For 9 crystals that contain hafnium, the band gaps were calculated with PBE0 in VASP. The results follow. The crystal structures were relaxed beforehand with PBE. Mean atomic mass is determined by the formula and was not calculated.

\begin{tabular}{lrr}
\hline
crystal & band gap (eV) & mean atomic mass (u) \\
\hline
Hf3SnO8 (P-4m2) & 4.61 & 65 \\
HfSi2O6 (C2) & 7.47 & 37 \\
ZrHfTi2O8 (P2) & 5.05 & 41 \\
HfSiO4 (Cmmm) & 4.25 & 45 \\
BaSrHf2O6 (P4/mmm) & 5.85 & 68 \\
ZrHfO4 (P-4m2) & 6.66 & 56 \\
SrHfO3 (I4/mcm) & 6.34 & 63 \\
BaSrHfTiO6 (Pmmm) & 4.46 & 55 \\
HfTiO4 (I-4m2) & 4.39 & 48 \\
\hline
\end{tabular}

- Of all entries, HfSi2O6 has the largest band gap, at 7.47 eV. HfSiO4 has the smallest, at 4.25 eV.
- No clear relation between band gap and mean atomic mass is apparent in this table.
- Crystals that contain titanium, 3 in number, show a mean band gap of 4.63 eV, while the others show 5.86 eV.